For 8 crystals of space group P-1 we list here the band gap and mean nearest-neighbour distance, which were obtained from calculations with PBEsol, carried out in Quantum ESPRESSO 7.5.

| crystal | band gap (eV) | mean nearest-neighbour distance (Å) |
|---|---|---|
| CaC2 | 1.22 | 1.6899 |
| Y6NiI10 | 0.30 | 2.8903 |
| Na4SiO4 | 3.26 | 1.9494 |
| ZrHfTi2O8 | 2.18 | 1.9683 |
| TiTaNbVSe8 | 0.00 | 2.5046 |
| SrC2 | 1.64 | 1.7582 |
| Na4TiO4 | 3.35 | 2.0520 |
| Ag2PbP2O7 | 2.07 | 1.7292 |

The mean nearest-neighbour distances range from 1.6899 Å for CaC2 up to 2.8903 Å for Y6NiI10. As far as this set of crystals is concerned, the band gap gives no clear indication of the mean nearest-neighbour distance.

It should be kept in mind that such calculations say nothing about whether every one of these crystals can be made. Some exist only on paper.